The table lists 6 crystals that contain lithium with their bulk modulus and density of states near the Fermi level. We calculated these values with vdW-DF2, using SIESTA 5.4.2.

| crystal | bulk modulus (GPa) | DOS within 0.2 eV of the Fermi level (states/eV per atom) |
|---|---|---|
| Li3Au (Fm-3m) | 37 | 0.33 |
| Li3Ag (Fm-3m) | 32 | 0.37 |
| Li3Zn (Fm-3m) | 24 | 0.45 |
| Li3Cd (Fm-3m) | 26 | 0.46 |
| LiY6In (P-6m2) | 38 | 1.56 |
| CaLiY6 (P-6m2) | 33 | 2.05 |

Among these crystals, the density of states near the Fermi level is highest for CaLiY6 (2.05 states/eV per atom). It is lowest for Li3Au (0.33 states/eV per atom). The bulk modulus and the density of states near the Fermi level show no clear relation in this table.